## Lattice parameter a and c/a ratio for a set of crystals of space group P-3m1

Calculations with PBE+D3(BJ) in the unnamed code give the lattice parameter a and c/a ratio of the 6 crystals of space group P-3m1 listed here. Unlike the other columns, the mean atomic mass is not calculated but taken from the formula of each crystal.

```
crystal	a (Å)	c/a	mean atomic mass (u)
BiTe	4.422	5.41	168.3
PtTe2	4.052	1.26	150.1
W2C	3.035	1.53	126.6
GeSb4Te7	4.257	5.50	121.1
Ge2Sb2Te5	4.234	4.12	114.1
Sr2C	4.100	1.58	62.4
```

Crystals with a larger c/a ratio tend to have a larger lattice parameter a as well. W2C and PtTe2 go against this tendency. The c/a ratio of W2C is larger (1.53 against 1.26), while its lattice parameter a is smaller: 3.035 Å against 4.052 Å. The lattice parameter a ranges from 3.035 Å for W2C to 4.422 Å for BiTe.